### Density and mean nearest-neighbour distance of crystals that contain antimony

The density and mean nearest-neighbour distance of 10 crystals that contain antimony, calculated at the r2SCAN+D3(BJ) level with VASP, are listed in the table. Mean atomic masses were obtained from the formulae rather than from the calculations.

| crystal | density (g/cm³) | mean nearest-neighbour distance (Å) | mean atomic mass (u) |
|---|---|---|---|
| LiAuSb (half-Heusler) | 8.541 | 2.74 | 109 |
| Bi2Sb2Te5Se (Pm) | 6.938 | 2.95 | 138 |
| Sb2Te (P-3m1) | 6.491 | 2.98 | 124 |
| Ga5SbTe7Se2 (P3m1) | 6.324 | 2.75 | 101 |
| InBSb2 (P-4m2) | 5.989 | 2.47 | 92 |
| MgGeSb2 (R-3m) | 5.796 | 2.88 | 85 |
| Ga6SbAs5 (P3m1) | 5.413 | 2.45 | 76 |
| Ga3SbP2 (P3m1) | 4.809 | 2.39 | 65 |
| SbS2 (C2/m) | 4.328 | 2.33 | 62 |
| Al3B3SbN5 (Cm) | 2.895 | 1.64 | 25 |

Among the crystals listed, Sb2Te exhibits the largest mean nearest-neighbour distance, at 2.98 Å, while Al3B3SbN5 exhibits the smallest, at 1.64 Å. Crystals with a larger mean nearest-neighbour distance tend to show a higher mean atomic mass as well. An exception is provided by MgGeSb2 and LiAuSb: MgGeSb2 has the larger mean nearest-neighbour distance (2.88 Å against 2.74 Å), yet its mean atomic mass is lower (85 u against 109 u).

It is not shown by such calculations that all of these crystals can be produced, and several are known only from theory.